# Density, formation energy and band gap of crystals of space group P-3m1 that contain sulfur

Calculated values (r2SCAN+D3(BJ), the unnamed code) of the density, formation energy and band gap for 12 crystals of space group P-3m1 that contain sulfur follow. The formula alone determines the mean atomic mass given in the table.

```
crystal      density (g/cm³)  formation energy (eV/atom)  band gap (eV)  mean atomic mass (u)
ZrHf3S8                5.444                       -1.89           1.27                 73.60
Zr3Hf4TiS16            4.845                       -1.84           0.86                 64.52
ZrHf4Ti3S16            4.764                       -1.75           0.61                 60.91
ZrNb3S8                4.331                       -1.38           0.00                 52.20
Mg2SnS3                3.706                       -1.28           1.19                 43.92
TaNbS4                 5.798                       -1.28           0.00                 67.02
TaNb3S8                5.117                       -1.26           0.00                 59.68
ZrWS4                  5.567                       -1.23           0.00                 67.22
Nb3SnS8                4.327                       -1.02           0.00                 54.49
V2Pd3S8                3.914                       -0.72           1.04                 52.12
AlInCu2S4              4.076                       -0.70           1.41                 49.64
Pt3SnS8                6.720                       -0.55           1.04                 80.04
```

Density ranges from 3.706 g/cm³ for Mg2SnS3 to 6.720 g/cm³ for Pt3SnS8. As a rule, a higher mean atomic mass goes with a higher density, though not in every case. An exception: ZrHf3S8, with mean atomic mass 73.60 u, has a density of 5.444 g/cm³, while TaNbS4, with mean atomic mass 67.02 u, has 5.798 g/cm³. So ZrHf3S8 has the higher mean atomic mass, but its density is lower. The volume per atom of ZrHf3S8 is 22.449 Å³, that of TaNbS4 only 19.194 Å³. This outweighs the heavier atoms of ZrHf3S8, which is therefore the less dense crystal.